For 8 crystals of two elements, the density of states near the Fermi level, Fermi velocity and formation energy were calculated in the unnamed plane-wave code at the r2SCAN level and are listed in the table.

```
crystal               DOS within 0.2 eV of the Fermi level (states/eV per atom)  mean Fermi velocity (×10⁵ m/s)  formation energy (eV/atom)
AlIn (P4/mmm)                                                               0.4                           15.39                       0.201
AlAu (Cmmm)                                                                 0.2                           13.67                      −0.264
LiAg2 (CdI2 type)                                                           0.3                           11.77                      −0.090
AlSb (NiAs type)                                                            0.3                            8.49                       0.015
Al2Co (antifluorite)                                                        0.6                            5.86                      −0.199
LaN2 (I4/mmm)                                                               0.6                            4.71                      −0.994
V2Sn (I4/mmm)                                                               0.6                            3.39                      −0.089
TiCu (WC type)                                                              1.1                            2.90                       0.147
```

Of all entries, AlIn reaches the highest formation energy with 0.201 eV/atom, while LaN2 stays at −0.994 eV/atom, the lowest value listed. We see no clear link between the density of states near the Fermi level and the formation energy among these crystals.